**Films that contain selenium and their ionisation energy, minimum direct gap and electron affinity**

We ran PBEsol+D3(BJ) calculations in VASP on 6 films that contain selenium, and what you see in the table are the resulting ionisation energy, minimum direct gap and electron affinity. Before these calculations, the crystal structures had already been relaxed with PBEsol.

| crystal | crystal structure | film | ionisation energy (eV) | minimum direct gap (eV) | electron affinity (eV) |
|---|---|---|---|---|---|
| Sb4Te3Se3(010) | C2/m | 8.3 Å | 4.92 | 0.881 | 4.1 |
| BaSeS3(100) | P2_1/m | 16.3 Å | 4.79 | 1.085 | 3.7 |
| CdSe(10-10) | wurtzite | 7.4 Å | 5.69 | 1.324 | 4.4 |
| K4TeSe(11-20) | R-3m | 8.3 Å | 3.79 | 1.727 | 2.1 |
| MgZnSe2(11-20) | R3m | 12.2 Å | 5.93 | 2.080 | 3.9 |
| Na2Li2TeSe(11-20) | R3m | 7.1 Å | 4.63 | 2.211 | 2.4 |

For ionisation energy, the two ends are MgZnSe2(11-20) at 5.93 eV and K4TeSe(11-20) at 3.79 eV. A crystal with a larger electron affinity here usually also has a higher ionisation energy, though it isn't a strict rule. If you compare Sb4Te3Se3(010) with MgZnSe2(11-20), it goes against the trend. Sb4Te3Se3(010) has the larger electron affinity (4.1 eV against 3.9 eV), and still its ionisation energy (4.92 eV) is lower than that of MgZnSe2(11-20) (5.93 eV). Averaged over the 3 crystals that contain tellurium, the ionisation energy is 4.45 eV, while the others come to 5.47 eV.